### A look at density, volume per atom, band gap and formation energy across crystals that contain germanium

Here are 10 crystals that contain germanium, and for each one we've got the density, volume per atom, band gap and formation energy, computed with PBE+D3(BJ) using VASP. Measured band gaps are usually larger than those calculated with PBE+D3(BJ).

```
crystal     structure  density (g/cm³)  volume per atom (Å³)  band gap (eV)  formation energy (eV/atom)
GeO2             I4/m              5.0                11.683           2.71                      −1.650
K2GeBr6        P2_1/c              3.8                30.501           0.91                      −1.320
GePbBr6          P312              4.5                34.746           0.92                      −0.814
Zn2SiGeN4          Pc              5.4                10.966           2.49                      −0.557
GeSn3Se4S4       P3m1              5.2                23.220           0.49                      −0.370
GeSnSe3S           Pm              5.5                23.112           0.00                      −0.274
GeSeS            P2/m              4.9                20.841           0.00                      −0.238
Ge4Se7S            Pm              5.5                21.861           0.00                      −0.170
SiGeBi2Cl2       Pmm2              5.4                30.247           0.00                       0.019
Si4GeC7           P-6              2.9                12.939           0.29                       0.413
```

Crystals with a larger band gap mostly have a lower formation energy. One exception is Si4GeC7 against GeSnSe3S: Si4GeC7 has the larger band gap (0.29 eV versus 0.00 eV), but its formation energy is higher, 0.413 eV/atom versus −0.274 eV/atom. Zn2SiGeN4 and K2GeBr6 don't follow it either: Zn2SiGeN4 has the larger band gap, 2.49 eV to 0.91 eV for K2GeBr6, but a formation energy of −0.557 eV/atom, which is higher than the −1.320 eV/atom of K2GeBr6. Of the crystals listed, 4 contain sulfur. Their band gap averages 0.12 eV, against 1.22 eV for the remaining ones.